We ran r2SCAN+D4 in the unnamed code on 8 crystals of space group R-3. What came out is the lattice parameters a you see in the table. Everything is calculated except the mean atomic mass. That one you read off the formula.

| crystal | mean atomic mass (u) | a (Å) |
|---|---|---|
| MgSbSe3 | 77 | 6.693 |
| LuGaO3 | 59 | 5.278 |
| AlBiO3 | 57 | 4.973 |
| LiBiO3 | 53 | 5.442 |
| Ga2O3 | 37 | 5.012 |
| RbAsF6 | 34 | 7.409 |
| AlGaO3 | 29 | 4.857 |
| RbPF6 | 29 | 7.251 |

Compare the lattice parameter a with the mean atomic mass. There's no clear pattern in this table. Compare AlBiO3 and Ga2O3. The lattice parameter a is almost the same, 4.973 Å and 5.012 Å. The mean atomic mass isn't: 57 u against 37 u.